The table lists the density, longitudinal speed of sound and Young's modulus of 15 crystals that contain oxygen. All values were calculated with SevenNet-0+D3(BJ) in SevenNet. Such results say nothing about whether each crystal can actually be made. Some of the crystals have so far been described only on paper.

| crystal | density (g/cm³) | longitudinal speed of sound (km/s) | Young's modulus (GPa) |
|---|---|---|---|
| Si6GeSnO16 (C2/m) | 4.935 | 9.9 | 402.6 |
| SnSiO4 (Pmmm) | 5.727 | 8.1 | 283.8 |
| LaY3Zr4O14 (R-3m) | 5.520 | 7.0 | 204.4 |
| NaTi2BiO6 (Fm-3m) | 6.096 | 7.0 | 221.0 |
| Li2SiGeO5 (Cc) | 2.990 | 6.4 | 95.7 |
| ZrHfGe2O8 (C222) | 5.940 | 6.3 | 137.2 |
| La2ScAlO6 (C2/m) | 6.143 | 6.3 | 163.3 |
| Hf2SiSnO8 (I-4m2) | 7.287 | 6.3 | 176.8 |
| HfGeO4 (Pc) | 8.271 | 6.1 | 217.0 |
| BaSnO3 (cubic perovskite) | 7.008 | 6.0 | 210.9 |
| Ba2Hf2S3O3 (Fmmm) | 6.664 | 5.5 | 156.0 |
| KTaO2 (P6_3/mmc) | 8.037 | 5.3 | 148.6 |
| ZnCd2O3 (Imm2) | 6.232 | 4.7 | 61.4 |
| K3NaSe2O8 (P-3m1) | 3.128 | 4.3 | 47.1 |
| MgCdHgO3 (Cm) | 6.961 | 4.2 | 52.2 |

At 9.9 km/s, the longitudinal speed of sound of Si6GeSnO16 is the highest in the set. At 4.2 km/s, that of MgCdHgO3 is the lowest. Where the longitudinal speed of sound is higher, the Young's modulus is usually higher as well.

Li2SiGeO5 runs against this tendency when compared with BaSnO3. Its longitudinal speed of sound is higher, with 6.4 km/s as opposed to 6.0 km/s. Its Young's modulus, however, is lower, with 95.7 GPa as opposed to 210.9 GPa. The 4 crystals that contain silicon have a mean longitudinal speed of sound of 7.7 km/s. The remaining crystals average 5.7 km/s.